### Crystals that contain gallium: density and effective electron mass

The following table collects the density and effective electron mass for 9 crystals that contain gallium. Every entry comes from a calculation with MS2 in VASP 6.6.1.

| crystal | density (g/cm³) | electron mass (mₑ) |
|---|---|---|
| GaAlP2 (P3m1) | 3.250 | 0.3 |
| ScAl2Ga2N5 (R3m) | 4.450 | 0.2 |
| Al2GaSb2As (P3m1) | 4.562 | 0.2 |
| AlGaSbAs (R3m) | 4.739 | 0.2 |
| Sc3AlGaN5 (Cm) | 4.785 | 0.4 |
| YGaN2 (R3m) | 5.274 | 0.1 |
| Ga2O3 (R-3c) | 6.473 | 0.2 |
| GaInCdO4 (R3m) | 6.706 | 0.2 |
| GaAgO2 (R-3m) | 7.314 | 0.3 |

The highest density in the table belongs to GaAgO2 (7.314 g/cm³). The lowest belongs to GaAlP2 (3.250 g/cm³). There is no obvious tendency linking effective electron mass and density among these crystals. Some of the crystals in this list exist only on paper. Calculations of this kind do not settle whether all of them can be made.